For 9 crystals of space group Pmm2, the Fermi velocity, density and mean nearest-neighbour distance were calculated with PBEsol using GPAW, and the results are given below.

| crystal | mean Fermi velocity (×10⁵ m/s) | density (g/cm³) | mean nearest-neighbour distance (Å) |
|---|---|---|---|
| ZnCd2Pd | 9.5 | 9.8 | 2.771 |
| AgAsPI | 7.0 | 6.2 | 2.556 |
| TiMoSi2 | 5.1 | 5.8 | 2.602 |
| Li2TiTa | 4.1 | 6.0 | 2.700 |
| CuIrWMo | 4.1 | 15.8 | 2.681 |
| NbWSiC | 4.0 | 9.8 | 2.299 |
| TaNbCN | 3.8 | 11.4 | 2.220 |
| CuRu3 | 3.0 | 11.7 | 2.575 |
| TiVN2 | 2.2 | 5.9 | 2.072 |

Where the Fermi velocity is higher, the mean nearest-neighbour distance is mostly larger too. AgAsPI and Li2TiTa go against this tendency. The Fermi velocity of AgAsPI is higher (7.0 ×10⁵ m/s against 4.1 ×10⁵ m/s), yet its mean nearest-neighbour distance is smaller: 2.556 Å against 2.700 Å. The same holds for NbWSiC and CuRu3: although the Fermi velocity of NbWSiC is higher, at 4.0 ×10⁵ m/s against 3.0 ×10⁵ m/s for CuRu3, the mean nearest-neighbour distance of NbWSiC is smaller, at 2.299 Å against 2.575 Å. ZnCd2Pd has the highest Fermi velocity, 9.5 ×10⁵ m/s, while TiVN2 has the lowest, 2.2 ×10⁵ m/s.